## Crystals of space group Imm2 that contain carbon: density, longitudinal speed of sound, shear modulus and transverse speed of sound

This table gathers the density, longitudinal speed of sound, shear modulus and transverse speed of sound of 12 crystals of space group Imm2 that contain carbon, all computed at the PBEsol level with the unnamed code.

| crystal | density (g/cm³) | longitudinal speed of sound (km/s) | shear modulus (GPa) | transverse speed of sound (km/s) |
|---|---|---|---|---|
| TiTaVC3 | 8.82 | 8.2 | 218.4 | 4.975 |
| TiTaNbC3 | 9.31 | 8.1 | 219.3 | 4.854 |
| ZrV2CN2 | 6.55 | 8.5 | 145.2 | 4.707 |
| ZrNb2CN2 | 7.87 | 8.2 | 171.0 | 4.663 |
| TiTaSiC3 | 8.25 | 7.9 | 175.6 | 4.614 |
| Ge2SnC3 | 6.32 | 7.2 | 124.2 | 4.432 |
| HfTa2Nb2C5 | 11.66 | 7.2 | 223.3 | 4.376 |
| TiTaWC3 | 12.03 | 7.3 | 225.4 | 4.329 |
| HfTaVC3 | 11.57 | 7.0 | 209.2 | 4.252 |
| ZrHf2CN2 | 11.41 | 6.7 | 182.4 | 3.998 |
| NaLi2C3 | 1.41 | 6.1 | 15.3 | 3.296 |
| Ge3Sn2C | 5.91 | 4.5 | 39.7 | 2.592 |

Broadly speaking, longitudinal speed of sound and transverse speed of sound increase together in this table. The trend fails for ZrV2CN2 against TiTaVC3: ZrV2CN2 leads in longitudinal speed of sound (8.5 km/s against 8.2 km/s), but its transverse speed of sound is lower (4.707 km/s against 4.975 km/s).